**Computed change in volume per atom and distance to the site's neighbours of point defects in crystals that contain ruthenium**

We calculated the change in volume per atom and distance to the site's neighbours of 6 point defects in crystals that contain ruthenium with GFN1-xTB in tblite, and the table collects the results.

```
crystal  crystal structure                     defect  change in volume (%)  mean distance to neighbours (Å)
RuO2                rutile                   12.5% Cl                10.625                             2.40
Ru2O3                 C2/c                    4.17% F                 1.516                             2.29
IrRu3O8                R-3  F-doped, cell of 24 atoms                 1.223                             2.15
Ru                     hcp                   2.78% Au                 0.592                             2.76
RhRu9                P-6m2                   2.78% Pd                 0.407                             2.74
TiRu3O8               Cmmm  N-doped, cell of 24 atoms                 0.356                             1.87
```

The distance to the site's neighbours ranges from 1.87 Å for N-doped TiRu3O8 to 2.76 Å for Ru with 2.78% Au. The change in volume per atom does not follow the distance to the site's neighbours in any clear way here.